Below are calculated volume per atom, density of states near the Fermi level and formation energy for 18 crystals that contain yttrium. The method throughout is PBEsol, and the code is VASP 6.6.1.

```
crystal               volume per atom (Å³)  DOS within 0.2 eV of the Fermi level (states/eV per atom)  formation energy (eV/atom)
YScPb (I4/mmm)                      26.456                                                       1.33                       −0.51
YCoIr4 (Cmmm)                       16.060                                                       1.33                       −0.24
YRuBi (half-Heusler)                23.680                                                       1.28                       −0.25
YNi3 (Cu3Au type)                   13.652                                                       1.07                       −0.22
YNi4Cu (Cmmm)                       13.243                                                       0.92                       −0.30
YScFe4 (F-43m)                      14.197                                                       0.82                       −0.17
YCoAgB2 (I-4m2)                     12.324                                                       0.71                       −0.13
CsYNi4As4 (C2/m)                    19.996                                                       0.61                       −0.53
Y2Pd2Pb (P4/mbm)                    21.791                                                       0.56                       −0.86
Y2Mg3Cd5 (Amm2)                     23.698                                                       0.54                       −0.10
YRe2SiC (Cmcm)                      15.335                                                       0.43                       −0.48
LiYAuP2 (Pmmm)                      16.665                                                       0.43                       −0.81
YAuSb2 (P4/nmm)                     23.267                                                       0.32                       −0.70
LuYMgGe2 (Cmmm)                     21.066                                                       0.28                       −0.81
YScAl2As4 (I4/mmm)                  20.540                                                       0.26                       −0.73
BaYMnCuO5 (P4mm)                    12.390                                                       0.23                       −2.32
YAgSi (P-62m)                       19.282                                                       0.16                       −0.68
YSc3As4 (R-3m)                      20.824                                                       0.14                       −1.44
```

Averaged over the 3 crystals that contain arsenic, the density of states near the Fermi level is 0.34 states/eV per atom, compared with 0.69 states/eV per atom for the remaining ones. Crystals with a higher density of states near the Fermi level tend to have a higher formation energy as well, though this is a tendency and not a strict rule. Take YScPb (density of states near the Fermi level 1.33 states/eV per atom, formation energy −0.51 eV/atom) and Y2Mg3Cd5 (density of states near the Fermi level 0.54 states/eV per atom, formation energy −0.10 eV/atom). The first has the higher density of states near the Fermi level, but its formation energy is lower, which goes against the trend.